Computed shear modulus, density and longitudinal speed of sound of crystals that contain beryllium

For 10 crystals that contain beryllium, we calculated the shear modulus, density and longitudinal speed of sound with LDA, using GPAW. The results are given below.

```
crystal	structure	shear modulus (GPa)	density (g/cm³)	longitudinal speed of sound (km/s)
BeTe	zinc blende	43.0	5.292	4.8
BeGaAgS3	P-1	21.5	4.155	4.7
BeCd2Te2S	I-4m2	22.8	5.619	4.0
TiBeSi	P6_3/mmc	114.3	3.891	8.8
BeCd2Se3	I-4m2	22.8	5.636	4.1
Be2Ge	antifluorite	56.2	4.047	6.6
TaBeSi	P6_3/mmc	130.1	9.776	6.2
Be2CuAs2	P-3m1	38.3	5.595	5.2
Be2CdS3	I-4m2	41.8	3.746	6.2
BeHgS2	P-4m2	32.1	6.104	4.5
```

Crystals with a higher longitudinal speed of sound tend to have a higher shear modulus as well. The trend does not hold for BeGaAgS3 and BeCd2Te2S. Although the longitudinal speed of sound of BeGaAgS3 is higher (4.7 km/s compared with 4.0 km/s), its shear modulus is lower, at 21.5 GPa against 22.8 GPa.

TaBeSi has the highest shear modulus in the table, and BeGaAgS3 has the lowest shear modulus. The mean shear modulus is 29.6 GPa among the 4 crystals that contain sulfur and 67.5 GPa among the rest. Calculations with LDA usually yield volumes slightly below measured values, and densities slightly above them.